Calculated density of states near the Fermi level, net spin moment per atom and degree of spin polarisation near the Fermi level for crystals of two elements

We report the density of states near the Fermi level, net spin moment per atom and degree of spin polarisation near the Fermi level of 15 crystals of two elements. All values were computed with SCAN in GPAW 26.7.0. The crystal structures were relaxed beforehand with PBEsol.

| crystal | structure | DOS within 0.2 eV of the Fermi level (states/eV per atom) | net moment per atom (μB) | degree of spin polarisation (%) |
|---|---|---|---|---|
| CoSi | CsCl type | 0.285 | 0.450 | 38.07 |
| Co3Ge2 | P-6m2 | 0.617 | 0.566 | 31.71 |
| CrB2 | P6/mmm | 0.418 | 0.623 | 57.69 |
| MnZn3 | Cu3Au type | 0.464 | 0.781 | 40.33 |
| CrP2 | P6/mmm | 0.546 | 0.963 | 10.23 |
| CoAg | CsCl type | 0.689 | 1.009 | 59.30 |
| CoPt | CsCl type | 0.709 | 1.227 | 75.70 |
| FePd | R-3m | 0.801 | 1.680 | 67.23 |
| FePd | CsCl type | 1.020 | 1.780 | 71.78 |
| FePt | CsCl type | 1.050 | 1.809 | 71.44 |
| MnPb | P2_13 | 0.646 | 1.860 | 44.76 |
| FeNi | CsCl type | 1.208 | 1.886 | 77.64 |
| FeO | NiAs type | 0.396 | 2.000 | 100.00 |
| FeO | rock salt | 0.557 | 2.000 | 99.60 |
| Fe3Ni | Cu3Au type | 0.948 | 2.159 | 71.54 |

We observe a positive trend between the net spin moment per atom and the degree of spin polarisation near the Fermi level. Exceptions may occur. MnPb and CoPt run against this trend. MnPb has the larger net spin moment per atom (1.860 μB against 1.227 μB). Yet its degree of spin polarisation near the Fermi level is lower (44.76 % against 75.70 %). The trend likewise fails for Fe3Ni and FeNi. With 2.159 μB against 1.886 μB, Fe3Ni has the larger net spin moment per atom. The degree of spin polarisation near the Fermi level of Fe3Ni (71.54 %) is still lower than that of FeNi (77.64 %). FeO (NiAs type) has the highest degree of spin polarisation near the Fermi level in the table, at 100.00 %. CrP2 has the lowest, at 10.23 %. The mean degree of spin polarisation near the Fermi level is 79.89 % over the 7 crystals that contain iron. It is 44.72 % over the remaining crystals. The degree of spin polarisation near the Fermi level decreases monotonically in FeNi 77.64 %, FePd (CsCl type) 71.78 %, FePt 71.44 %, where one element goes down its group.